For this exercise we took 11 films with (10-10) faces and calculated their minimum direct gap, electron affinity and ionisation energy with PBE, using VASP. The results are in the table.

```
crystal            crystal structure                     film  minimum direct gap (eV)  electron affinity (eV)  ionisation energy (eV)
Mg6Te2SeS3(10-10)               P31m                   12.8 Å                      2.5                   3.408                    5.95
Ga3AlN4(10-10)                     –  11 Å, Al at the surface                      1.7                   3.815                    5.42
SiGe(10-10)                 wurtzite          3.4 Å, H-capped                      1.6                   3.304                    4.91
GaN(10-10)                  wurtzite                   13.9 Å                      1.5                   4.214                    5.68
CuCl(10-10)                 wurtzite                    6.6 Å                      1.2                   3.972                    5.17
TiTl2As2S6(10-10)                P-3                   17.2 Å                      1.2                   4.299                    5.40
HgTe(10-10)                   P3_221                   17.8 Å                      0.8                   4.207                    5.00
AlGa2In3N6(10-10)               P31m                   15.2 Å                      0.7                   4.584                    5.27
LiZnSb(10-10)                 P6_3mc                   15.5 Å                      0.6                   3.898                    4.23
GaSb(10-10)                 wurtzite                   11.4 Å                      0.6                   4.081                    4.48
TiSiC2(10-10)                 P6_3mc                    5.5 Å                      0.6                   2.923                    3.34
```

SiGe(10-10) and HgTe(10-10) had nearly the same ionisation energy (4.91 eV and 5.00 eV), but their minimum direct gap differed clearly: 1.6 eV against 0.8 eV. The ionisation energy and the minimum direct gap tended to move together. Crystals whose ionisation energy was higher mostly had a minimum direct gap that was larger. Not all crystals followed this. Compared with SiGe(10-10), AlGa2In3N6(10-10) had a higher ionisation energy, 5.27 eV against 4.91 eV, and still a smaller minimum direct gap, 0.7 eV against 1.6 eV.